# Calculated substitution energy and distance to the site's neighbours of point defects in crystals that contain selenium

This table holds calculated substitution energy and distance to the site's neighbours for 17 point defects in crystals that contain selenium. The calculations used MACE-MPA-0+D3(BJ) and were run in MACE.

```
crystal     crystal structure                      defect  substitution energy (eV)  mean distance to neighbours (Å)
CdCu2GeSe4              I-42m  Sb-doped, cell of 32 atoms                       1.3                             2.59
Zr2HfSeS5                P3m1  As-doped, cell of 36 atoms                       1.9                             2.73
In2SeS                    R3m  As-doped, cell of 28 atoms                       1.5                             2.62
FeSe2                    Pnnm  Ir-doped, cell of 24 atoms                       0.5                             2.46
MoSeS                   P-6m2   P-doped, cell of 36 atoms                       1.1                             2.41
GaIn3Se4                 P3m1   P-doped, cell of 32 atoms                       1.6                             2.50
Cd2SeSO8                   Pm  Ag-doped, cell of 24 atoms                       3.1                             2.34
GaInTeSe                 P3m1   N-doped, cell of 32 atoms                       2.4                             2.14
Sn2SeS3                  P3m1   V-doped, cell of 24 atoms                      -0.5                             2.47
Zn2HgSeS2                P3m1  Te-doped, cell of 36 atoms                       0.4                             2.84
Ga3InTeSe3               P3m1  Br-doped, cell of 32 atoms                      -0.3                             2.80
BaHgGeSe4                Ama2  Si-doped, cell of 28 atoms                      -0.6                             2.30
ZrHfSe3S3                  Pm  As-doped, cell of 32 atoms                       1.9                             2.80
TiSnSeS3                 P3m1  In-doped, cell of 36 atoms                       2.8                             2.71
Zn6TeSe3S2               P3m1  As-doped, cell of 36 atoms                       1.5                             2.38
Mo2TeSe2S                P3m1  Sb-doped, cell of 24 atoms                       0.5                             2.77
WMoSe4                   Pmma   I-doped, cell of 24 atoms                       0.8                             2.74
```

The distance to the site's neighbours does not follow the substitution energy in any clear way in these data.

Each defect is neutral. Its energy assumes that atoms are exchanged with the pure elements.